Elastic constant C13, lattice parameter a and elastic constant C11 of crystals of space group I-42d that contain selenium

This entry gives elastic constant C13, lattice parameter a and elastic constant C11 for 8 crystals of space group I-42d that contain selenium. The values come from PET-OMat-S calculations in UPET.

| crystal | C13 (GPa) | a (Å) | C11 (GPa) |
|---|---|---|---|
| Ga2SiSe | 38.0 | 5.748 | 87.0 |
| MgZnSe2 | 41.2 | 5.880 | 68.2 |
| ScCuSe2 | 54.6 | 5.755 | 65.3 |
| LiInSe2 | 26.7 | 6.055 | 40.6 |
| SiSe2 | 17.3 | 6.064 | 38.0 |
| GeSe2 | 14.4 | 6.145 | 27.4 |
| SnSe2 | 10.6 | 6.265 | 16.1 |
| HfSe2 | 6.6 | 6.236 | 13.6 |

The largest lattice parameter a is that of SnSe2, at 6.265 Å. The smallest lattice parameter a is that of Ga2SiSe, at 5.748 Å. Elastic constant C11 and lattice parameter a tend to move in opposite directions. Where the elastic constant C11 is higher, the lattice parameter a is mostly smaller. An example that breaks the trend is MgZnSe2, whose elastic constant C11 of 68.2 GPa is higher than the 65.3 GPa of ScCuSe2, but whose lattice parameter a of 5.880 Å is larger than the 5.755 Å of ScCuSe2. For SiSe2 6.064 Å, GeSe2 6.145 Å, SnSe2 6.265 Å, only one element differs, going down its group. Each step raises the lattice parameter a.